Calculated lattice parameter b, longitudinal speed of sound and Poisson's ratio for 15 crystals of space group P1 that contain phosphorus (GFN1-xTB, tblite).

```
crystal,b (Å),longitudinal speed of sound (km/s),Poisson's ratio
B4AsPN2,5.1419,9.3,0.2806
AlGa3In2AsP5,5.7203,5.2,0.2972
AlGa3In2As3P3,5.7334,4.8,0.3070
Al3Ga3AsP5,6.8554,5.8,0.2628
Al2GaAs2P,6.8672,5.3,0.2978
Al3Ga3As4P2,6.9011,5.2,0.2851
Al2Ga4As5P,6.9338,4.8,0.2783
AlGa2As2P,6.9430,4.3,0.2620
AlGa4InAs3P3,6.9721,4.9,0.2939
AlGa5As4P2,6.9776,4.7,0.2744
Ga4InAs2P3,6.9921,5.0,0.2855
Al6GaBP8,7.7258,7.1,0.2769
Al6Ga4In2As3P9,7.9787,5.5,0.3060
Al3Ga2InAs3P3,7.9904,5.0,0.3149
Ga6In2SbAsP6,8.1620,5.0,0.3016
```

Plotted against the Poisson's ratio, the lattice parameter b would show no clear pattern for these entries. Range of Poisson's ratio: from 0.2620 for AlGa2As2P up to 0.3149 for Al3Ga2InAs3P3. The 7 crystals that contain indium have a mean Poisson's ratio of 0.3009, the others one of 0.2772. Similar Poisson's ratio, different lattice parameter b: AlGa3In2As3P3 has 0.3070 and 5.7334 Å, Al6Ga4In2As3P9 has 0.3060 and 7.9787 Å.